Here we have calculated the Drude plasma energy, density of states near the Fermi level, product of resistivity and mean free path and mean nearest-neighbour distance for 13 crystals that contain aluminium, using PBEsol as the method and GPAW as the program, and collected the results in a table.

| crystal | structure | Drude plasma energy (eV) | DOS within 0.2 eV of the Fermi level (states/eV per atom) | resistivity × mean free path (×10⁻¹⁶ Ω m²) | mean nearest-neighbour distance (Å) |
|---|---|---|---|---|---|
| Al2PtIr | Heusler | 6.5 | 0.59 | 7.901 | 2.63 |
| AlCuPt | P3m1 | 7.0 | 0.44 | 8.202 | 2.55 |
| AlCoPt | half-Heusler | 5.2 | 1.30 | 9.929 | 2.49 |
| Al2NiCu | P4/mmm | 6.6 | 0.23 | 10.945 | 2.50 |
| TiAl | P-3m1 | 4.4 | 0.75 | 10.976 | 2.77 |
| Al2NiRh | P4/mmm | 5.3 | 0.43 | 11.196 | 2.52 |
| TiAl3 | Cmmm | 5.3 | 0.55 | 11.247 | 2.73 |
| AlCuAu2 | I-4m2 | 6.5 | 0.25 | 12.169 | 2.70 |
| HfAlCoRh | P4mm | 3.8 | 0.53 | 13.682 | 2.62 |
| Al3CuPt | P3m1 | 5.4 | 0.20 | 16.035 | 2.48 |
| TiTaAlW | P4mm | 3.0 | 0.58 | 18.155 | 2.74 |
| LiY2Al | Heusler | 2.2 | 0.85 | 25.240 | 3.13 |
| CaAl2Ge2 | P-3m1 | 2.1 | 0.12 | 61.922 | 2.64 |

There is a clear inverse trend between the product of resistivity and mean free path and the Drude plasma energy. On the whole, the crystals with a larger product of resistivity and mean free path show a lower Drude plasma energy. The comparison of AlCuAu2 with AlCoPt goes against the trend. Although AlCuAu2 has the larger product of resistivity and mean free path of the two, 12.169 ×10⁻¹⁶ Ω m² rather than 9.929 ×10⁻¹⁶ Ω m², its Drude plasma energy is higher: 6.5 eV against 5.2 eV. If we sort the table by Drude plasma energy, AlCuPt comes out on top with 7.0 eV, and CaAl2Ge2 sits at the bottom with 2.1 eV.